This page lists the longitudinal speed of sound, Debye temperature, density and Young's modulus of 14 crystals of space group P4/mmm. I calculated all values with SevenNet-l3i5 in SevenNet.

| crystal | longitudinal speed of sound (km/s) | elastic Debye temperature (K) | density (g/cm³) | Young's modulus (GPa) |
|---|---|---|---|---|
| Mn2CrGaN | 6.42 | 522.88 | 7.521 | 236 |
| TiVN2 | 8.26 | 616.12 | 5.674 | 230 |
| CoNiPt4 | 4.28 | 301.53 | 18.011 | 225 |
| LiLaTi2O6 | 7.78 | 604.41 | 4.730 | 211 |
| MnFe2Ni9 | 5.61 | 441.85 | 8.656 | 198 |
| Sr3Nb2SnO9 | 6.65 | 492.72 | 5.694 | 187 |
| Ni5GeAs | 5.23 | 359.48 | 8.521 | 142 |
| Sr2SnPbO6 | 5.33 | 379.82 | 6.668 | 137 |
| Sr2LiAuO4 | 4.63 | 355.72 | 6.362 | 110 |
| AgPt | 3.70 | 209.72 | 14.973 | 106 |
| Ta2AlRu3 | 4.84 | 213.78 | 12.562 | 89 |
| ZnCdSn2O4 | 4.93 | 283.24 | 6.927 | 81 |
| Mg2TeSe | 4.60 | 298.93 | 4.454 | 76 |
| CaSnPb2 | 2.43 | 105.57 | 8.015 | 21 |

Sorting by Debye temperature puts the crystals roughly, but not exactly, in order of rising longitudinal speed of sound. One case against the trend: for CoNiPt4 the Debye temperature is 301.53 K and the longitudinal speed of sound is 4.28 km/s, for Ta2AlRu3 the Debye temperature is 213.78 K and the longitudinal speed of sound is 4.84 km/s. The higher Debye temperature here comes with the lower longitudinal speed of sound. A further case is Sr2LiAuO4 compared with ZnCdSn2O4. Its Debye temperature is higher (355.72 K versus 283.24 K), and still the longitudinal speed of sound comes out lower for Sr2LiAuO4, at 4.63 km/s against 4.93 km/s for ZnCdSn2O4. The highest longitudinal speed of sound in the table belongs to TiVN2 (8.26 km/s), the lowest to CaSnPb2 (2.43 km/s).